Calculation setup: r2SCAN, code VASP 6.6.1. The table gives minimum direct gap and formation energy for 11 crystals of space group Immm.

| crystal | minimum direct gap (eV) | formation energy (eV/atom) |
|---|---|---|
| Zr4HfO10 | 4.02 | -3.767 |
| Zr4TiO10 | 2.31 | -3.596 |
| Ti3SnO8 | 2.22 | -2.970 |
| MgZn3F8 | 4.95 | -2.916 |
| Si2GeSnO8 | 3.34 | -2.293 |
| RbK2Cl3 | 5.71 | -2.215 |
| Lu2Se3 | 2.21 | -2.085 |
| CuBiO2 | 0.91 | -0.951 |
| GaSnBr5 | 1.42 | -0.819 |
| Li9Bi2Sb | 1.02 | -0.682 |
| SnPb2Se3 | 0.20 | -0.587 |

As minimum direct gap goes up, formation energy mostly goes down: entries with a larger minimum direct gap usually show a lower formation energy. The tendency breaks for RbK2Cl3 and Zr4TiO10. Although the minimum direct gap of RbK2Cl3 (5.71 eV) is larger than that of Zr4TiO10 (2.31 eV), the formation energy of RbK2Cl3 (-2.215 eV/atom) is higher than that of Zr4TiO10 (-3.596 eV/atom). For the 5 entries that contain oxygen, the average formation energy comes to -2.715 eV/atom, and for the remainder to -1.551 eV/atom. Of all entries, SnPb2Se3 has the highest formation energy, at -0.587 eV/atom. Zr4HfO10 has the lowest, at -3.767 eV/atom.